The static permittivity, volume per atom and electronic permittivity of crystals of space group Fd-3m that contain oxygen

Calculations with PBEsol in VASP give the static permittivity, volume per atom and electronic permittivity for each of the 9 crystals of space group Fd-3m that contain oxygen in the table.

```
crystal   static relative permittivity  volume per atom (Å³)  electronic relative permittivity
GeO2                               5.8                  20.8                              2.38
SiO2                               3.8                  17.1                              2.08
CsAlO2                            14.7                  16.7                              3.31
NaTaO3                            89.3                  14.1                              4.37
Y2Hf2O7                           36.4                  12.7                              4.57
Lu2Zr2O7                          68.9                  12.4                              4.93
Y2Ti2O7                          339.9                  11.5                              6.01
In2Ge2O7                          20.0                  10.6                              4.77
Lu2Si2O7                          17.5                   9.8                              4.12
```

With 20.8 Å³, the volume per atom of GeO2 is the largest in the table. The volume per atom of Lu2Si2O7, 9.8 Å³, is the smallest. On the whole, the electronic permittivity and the volume per atom move in opposite directions: where the electronic permittivity is higher, the volume per atom is mostly smaller. Compare Lu2Zr2O7 with Lu2Si2O7: the electronic permittivity is higher for Lu2Zr2O7 (4.93) than for Lu2Si2O7 (4.12), while the volume per atom of Lu2Zr2O7 (12.4 Å³) is larger than that of Lu2Si2O7 (9.8 Å³). This is an exception to the tendency.